Calculated electron affinity and ionisation energy of films with (100) faces that contain phosphorus

Calculated values of electron affinity and ionisation energy for 8 films with (100) faces that contain phosphorus follow. Method: PBE. Program: VASP 6.6.1. The structures used here are those relaxed with PBEsol.

\begin{tabular}{lrrrr}
\hline
crystal & crystal structure & film & electron affinity (eV) & ionisation energy (eV) \\
\hline
Al5As2P3(100) & Imm2 & 7.9 Å & 4.29 & 5.600 \\
Al3In2P5(100) & Imm2 & 8.0 Å & 4.07 & 5.586 \\
AlGa4As3P2(100) & I-4m2 & 3.9 Å & 3.72 & 5.366 \\
Al6SbAs2P3(100) & C2 & 6.0 Å & 5.12 & 5.196 \\
AlIn2SbP2(100) & Imm2 & 10.5 Å & 4.19 & 4.892 \\
NaLaCd4P4(100) & P2/m & 14.0 Å & 3.26 & 4.261 \\
Ca2ZrGeB2P2(100) & – & 8 Å, Zr at the surface & 2.98 & 3.242 \\
Ba5P4(100) & Pnma & 8.3 Å & 1.55 & 2.116 \\
\hline
\end{tabular}

The electron affinity is largest for Al6SbAs2P3(100) and smallest for Ba5P4(100), at 5.12 eV and 1.55 eV. The electron affinity mostly follows the ionisation energy, being larger in crystals whose ionisation energy is higher. The tendency fails for Al3In2P5(100) compared with Al6SbAs2P3(100): ionisation energy 5.586 eV against 5.196 eV, yet electron affinity 4.07 eV against 5.12 eV, so its electron affinity is smaller despite its higher ionisation energy. Likewise, the ionisation energy of AlGa4As3P2(100) is higher than that of AlIn2SbP2(100) (5.366 eV against 4.892 eV), while its electron affinity is smaller (3.72 eV against 4.19 eV). The 5 crystals that contain aluminium have a mean electron affinity of 4.28 eV, the others one of 2.60 eV.